Effective hole mass and minimum direct gap for a set of crystals that contain potassium

Elk 10.4.9 calculations at the PBEsol level gave the effective hole mass and minimum direct gap of 8 crystals that contain potassium shown in the table. Values of the mean atomic mass follow from the composition and were not obtained from the calculations.

| crystal | structure | hole mass (mₑ) | mean atomic mass (u) | minimum direct gap (eV) |
|---|---|---|---|---|
| KCl | rock salt | 1.56 | 37.3 | 5.135 |
| KYMgN2 | P-4m2 | 2.35 | 36.1 | 1.537 |
| KNa2P | Heusler | 0.31 | 29.0 | 0.980 |
| KSnP | P6_3mc | 0.39 | 62.9 | 0.929 |
| K2IBr | P4/mmm | 1.05 | 71.2 | 4.011 |
| K2LaLuTe4 | C2/m | 0.37 | 112.8 | 1.420 |
| KNa2As | Heusler | 0.18 | 40.0 | 0.531 |
| KMgScN2 | P-4m2 | 1.63 | 27.3 | 2.418 |

- The largest minimum direct gap in the table is that of KCl, 5.135 eV, and the smallest is that of KNa2As, 0.531 eV.
- The minimum direct gap and the effective hole mass tend to increase together: crystals with a larger minimum direct gap mostly have a larger effective hole mass.
- One exception is KCl. Its minimum direct gap is larger than that of KYMgN2 (5.135 eV against 1.537 eV), but its effective hole mass, 1.56 mₑ, is smaller than that of KYMgN2, 2.35 mₑ.